# Table of density of states near the Fermi level and density of states at the Fermi level for crystals of three elements

The table lists 18 crystals of three elements with their density of states near the Fermi level and density of states at the Fermi level. All values were calculated with PBEsol in Quantum ESPRESSO 7.5.

\begin{tabular}{lrrr}
\hline
crystal & structure & DOS within 0.2 eV of the Fermi level (states/eV per atom) & DOS at the Fermi level (states/eV per atom) \\
\hline
Ga2SbP & R3m & 0.04 & 0.029 \\
In2SbP & R3m & 0.05 & 0.039 \\
Ga3As2N & P3m1 & 0.10 & 0.120 \\
Ta2NbN3 & P-62m & 0.13 & 0.124 \\
CoNi2Si6 & Immm & 0.15 & 0.146 \\
ReWO6 & P4/mmm & 0.16 & 0.165 \\
AgInTe2 & P3m1 & 0.18 & 0.170 \\
InAgSe2 & P3m1 & 0.18 & 0.208 \\
Ni3PdGe4 & Pm & 0.29 & 0.275 \\
MnCrF4 & Cmmm & 0.35 & 0.369 \\
AlCuIr & P3m1 & 0.44 & 0.400 \\
Sc3InN & Pm-3m & 0.46 & 0.455 \\
ZrVC2 & P4/mmm & 0.47 & 0.477 \\
MnCoSb4 & P2/m & 0.48 & 0.436 \\
Ti3NiSi4 & Pm & 0.49 & 0.482 \\
AlNiCu & P3m1 & 0.54 & 0.498 \\
AlCoCu & P3m1 & 0.87 & 0.851 \\
Fe2CoPt & Pmmm & 1.02 & 0.989 \\
\hline
\end{tabular}

The density of states at the Fermi level ranges from 0.029 states/eV per atom for Ga2SbP to 0.989 states/eV per atom for Fe2CoPt. The density of states at the Fermi level and the density of states near the Fermi level tend to rise together. A higher density of states at the Fermi level usually comes with a higher density of states near the Fermi level. Among the departures from this tendency is Sc3InN. Its density of states at the Fermi level of 0.455 states/eV per atom exceeds the 0.436 states/eV per atom of MnCoSb4, whereas its density of states near the Fermi level (0.46 states/eV per atom) is lower than the 0.48 states/eV per atom found for MnCoSb4. The mean density of states at the Fermi level is 0.606 states/eV per atom for the 4 crystals that contain cobalt, and 0.272 states/eV per atom for the rest.